**A table of transverse speed of sound and minimum optical phonon frequency for crystals of space group P4/mmm**

For 14 crystals of space group P4/mmm, the transverse speed of sound and minimum optical phonon frequency given below were calculated with MACE-MPA-0 in MACE 0.3.16.

| crystal | transverse speed of sound (km/s) | min. optical phonon at Γ (cm⁻¹) |
|---|---|---|
| BaYAu2O5 | 1.77 | 34.5 |
| InAgPt2 | 1.83 | 79.6 |
| Ta2FeRu | 2.14 | 87.3 |
| Y3Zn2Ag | 2.32 | 67.2 |
| SrAgO2 | 2.57 | 66.4 |
| CaNb2PbO6 | 2.79 | -110.3 |
| Mn2FeNi | 2.87 | 104.5 |
| LaTiSO2 | 3.11 | -151.7 |
| Al5Co | 3.22 | 70.5 |
| Fe8Co7Ni | 3.50 | 59.0 |
| La3Al2RuO9 | 3.51 | 37.2 |
| Nd2TiAlO6 | 3.77 | 11.3 |
| TiCrN2 | 3.80 | 91.9 |
| CoRu7 | 4.03 | 115.5 |

Between the transverse speed of sound and the minimum optical phonon frequency of these crystals there is no clear connection. Of the crystals listed, 6 contain oxygen. Their minimum optical phonon frequency averages -18.8 cm⁻¹, that of the others 84.4 cm⁻¹. The phonon frequencies listed here follow the usual convention: imaginary frequencies appear as negative values, and their presence means the structure is not stable as given.